Comparing crystals of three elements by density, mean nearest-neighbour distance and formation energy

The table below lists the density, mean nearest-neighbour distance and formation energy of 7 crystals of three elements, all calculated with MACE-MPA-0 in MACE 0.3.16.

| crystal | structure | density (g/cm³) | mean nearest-neighbour distance (Å) | formation energy (eV/atom) |
|---|---|---|---|---|
| InCd2N | Cmcm | 7.3 | 2.494 | 0.391 |
| ZrSi6C7 | R3m | 3.6 | 1.917 | -0.138 |
| MgZn3Te4 | Pm | 4.9 | 2.701 | -0.587 |
| NiCu2Ag | P-3m1 | 9.1 | 2.552 | 0.143 |
| HfTi3O8 | P3m1 | 2.4 | 1.833 | -3.234 |
| AlGa2P3 | C222_1 | 3.4 | 2.382 | -0.496 |
| AgBS2 | I-42d | 4.7 | 2.106 | -0.229 |

As a general pattern, the density tends to be higher where the formation energy is higher. Some crystals may not follow it. Not every pair follows it. Compare ZrSi6C7 and MgZn3Te4: the formation energy of ZrSi6C7 is -0.138 eV/atom, that of MgZn3Te4 is -0.587 eV/atom, but for the density we find 3.6 g/cm³ for ZrSi6C7 and 4.9 g/cm³ for MgZn3Te4, so the density of ZrSi6C7 is lower. The highest formation energy belongs to InCd2N, at 0.391 eV/atom. At the other end sits HfTi3O8, whose formation energy of -3.234 eV/atom is the lowest in the table.